# Table of density, volume per atom, density of states near the Fermi level and formation energy for crystals of space group P4/mmm that contain oxygen

The table lists the density, volume per atom, density of states near the Fermi level and formation energy of 9 crystals of space group P4/mmm that contain oxygen, as calculated with PBEsol in VASP.

```
crystal    density (g/cm³)  volume per atom (Å³)  DOS within 0.2 eV of the Fermi level (states/eV per atom)  formation energy (eV/atom)
BaSrMo2O6             6.72                  12.7                                                      0.354                     −2.5338
SrNb2SnO6             6.24                  13.0                                                      0.342                     −2.4959
Ba2MgCrO6             5.88                  12.6                                                      0.349                     −2.3423
TiAlBi2O6             8.59                  11.4                                                      0.313                     −2.1111
K2WSnO6               6.16                  12.8                                                      0.084                     −1.9940
CsGaMo2O6             6.07                  13.4                                                      0.348                     −1.7257
BaZnCd2O4             6.75                  15.1                                                      0.103                     −1.1151
SrFeCO2               5.44                  11.4                                                      0.370                     −0.8632
CrSeO6                4.04                  11.7                                                      0.513                     −0.6784
```

Crystals with a higher density of states near the Fermi level mostly have a lower density. An exception is seen for BaSrMo2O6 and K2WSnO6: BaSrMo2O6 has the higher density of states near the Fermi level of the two (0.354 states/eV per atom against 0.084 states/eV per atom), yet its density is higher (6.72 g/cm³ against 6.16 g/cm³). At the top of the range in density of states near the Fermi level stands CrSeO6 with 0.513 states/eV per atom. At the bottom stands K2WSnO6 with 0.084 states/eV per atom.